**Debye temperature, basal-plane product of resistivity and mean free path, c-axis Drude plasma energy and c-axis phonon-limited resistivity at 300 K for crystals of space group P-6**

The Debye temperature, basal-plane product of resistivity and mean free path, c-axis Drude plasma energy and c-axis phonon-limited resistivity at 300 K of 8 crystals of space group P-6 were calculated with PBEsol in the unnamed code and are listed below.

```
crystal   elastic Debye temperature (K)  basal-plane product of resistivity and mean free path (×10⁻¹⁶ Ω m²)  c-axis Drude plasma energy (eV)  c-axis phonon-limited resistivity at 300 K (μΩ cm)
Ta2NbN3                           580.0                                                               32.044                              3.3                                                  11
Ta2VN3                            583.7                                                               29.743                              2.8                                                  20
HfTaVN3                           550.2                                                               25.640                              3.6                                                  36
TaNbVN3                           641.9                                                               25.082                              2.7                                                  27
TaWMoP3                           498.5                                                               20.303                              4.1                                                  14
TaNbMoP3                          529.1                                                               15.220                              4.1                                                  15
TaVMoP3                           553.2                                                               15.030                              3.8                                                  17
Ta2MoN3                           500.4                                                               11.618                              4.1                                                  47
```

Crystals with a higher Debye temperature mostly have a lower c-axis Drude plasma energy. Counterexample: TaVMoP3 and HfTaVN3. Debye temperature: 553.2 K and 550.2 K. C-axis Drude plasma energy: 3.8 eV and 3.6 eV. So TaVMoP3 has the higher Debye temperature and yet the higher c-axis Drude plasma energy. Debye temperature: maximum 641.9 K (TaNbVN3), minimum 498.5 K (TaWMoP3).